### Data set of crystals that contain iron with degree of spin polarisation near the Fermi level and formation energy

This table lists 9 crystals that contain iron with their degree of spin polarisation near the Fermi level and formation energy. All values were calculated with PBE in VASP. These results say nothing about whether each crystal can be made. A number of them exist only on paper.

| crystal | degree of spin polarisation (%) | formation energy (eV/atom) |
|---|---|---|
| FeNi2Pt (R3m) | 68.2 | -0.01 |
| MnFePd2 (Pmmm) | 64.8 | -0.09 |
| Fe2Co7Ni (P3m1) | 62.0 | 0.04 |
| FeCoB2 (Pmc2_1) | 60.7 | -0.37 |
| Fe3CoNiPt (Amm2) | 60.1 | -0.09 |
| MnFe4Pd3Pt2 (Pm) | 52.5 | -0.14 |
| Mn3FeP4 (Pm) | 52.2 | -0.63 |
| Ca2VFeO6 (P4/mmm) | 36.5 | -2.38 |
| ZrFe2 (cubic Laves) | 15.2 | -0.29 |

Of all entries, Fe2Co7Ni has the highest formation energy (0.04 eV/atom) and Ca2VFeO6 the lowest (-2.38 eV/atom). Sorting by degree of spin polarisation near the Fermi level brings out a trend: the formation energy is mostly higher where the degree of spin polarisation near the Fermi level is higher, even if not in every case. Against this tendency, FeCoB2 has a higher degree of spin polarisation near the Fermi level than MnFe4Pd3Pt2 (60.7 % against 52.5 %) but a lower formation energy (-0.37 eV/atom against -0.14 eV/atom).